### Degree of spin polarisation near the Fermi level and volume per atom for a set of crystals that contain selenium

This table holds the degree of spin polarisation near the Fermi level and volume per atom that I calculated for 8 crystals that contain selenium. The calculations were done with PBEsol in GPAW.

| crystal | degree of spin polarisation (%) | volume per atom (Å³) |
|---|---|---|
| VCrSe2 (P-3m1) | 41.40 | 16.618 |
| CrCuSe2 (R3m) | 84.52 | 18.435 |
| KCo2Se2 (I4/mmm) | 31.64 | 18.896 |
| VSe2 (rutile) | 17.62 | 19.655 |
| VWSe4 (Cmmm) | 10.34 | 20.308 |
| Li2VSe2 (P-4m2) | 96.05 | 20.754 |
| Cr2SeS (P3m1) | 94.82 | 21.564 |
| MnHgSeS (P3m1) | 35.53 | 25.036 |

In this table, knowing the volume per atom of a crystal tells me little about its degree of spin polarisation near the Fermi level.